# Calculated Poisson's ratio, Debye temperature, shear modulus and minimum optical phonon frequency of crystals that contain aluminium

For 12 crystals that contain aluminium, the Poisson's ratio, Debye temperature, shear modulus and minimum optical phonon frequency listed here come from calculations with PET-OMat-S, carried out in UPET 0.3.1.

```
crystal,Poisson's ratio,elastic Debye temperature (K),shear modulus (GPa),min. optical phonon at Γ (cm⁻¹)
CsRbAl2Cl6 (F-43m),0.319,191.74,9,21
LuAlNiRe (F-43m),0.357,249.65,41,128
Al4Sb3As (P-43m),0.255,298.41,30,67
Al2Cu2Ag (R-3m),0.347,327.59,38,73
Al4CuRu (R-3m),0.366,343.18,31,88
Al2NiCu (R3m),0.332,402.38,45,91
Al3Co2Ag (P4/mmm),0.288,443.70,64,71
AlWC2 (P-6m2),0.330,472.10,86,205
AlFeNi2 (P4/mmm),0.303,474.04,74,158
TiAl5Co (P4/mmm),0.231,574.87,70,176
La3Al2FeO9 (Cmmm),0.216,610.25,114,74
AlGa2BN4 (P-42m),0.227,820.14,140,192
```

CsRbAl2Cl6 has the lowest minimum optical phonon frequency in the table (21 cm⁻¹), and AlWC2 the highest (205 cm⁻¹). There is a general trend linking the two properties. Crystals whose shear modulus is higher mostly have a minimum optical phonon frequency that is higher too. Not every crystal follows suit. Although Al3Co2Ag exceeds Al4CuRu in shear modulus, with 64 GPa against 31 GPa, its minimum optical phonon frequency of 71 cm⁻¹ is lower than that of Al4CuRu, which is 88 cm⁻¹.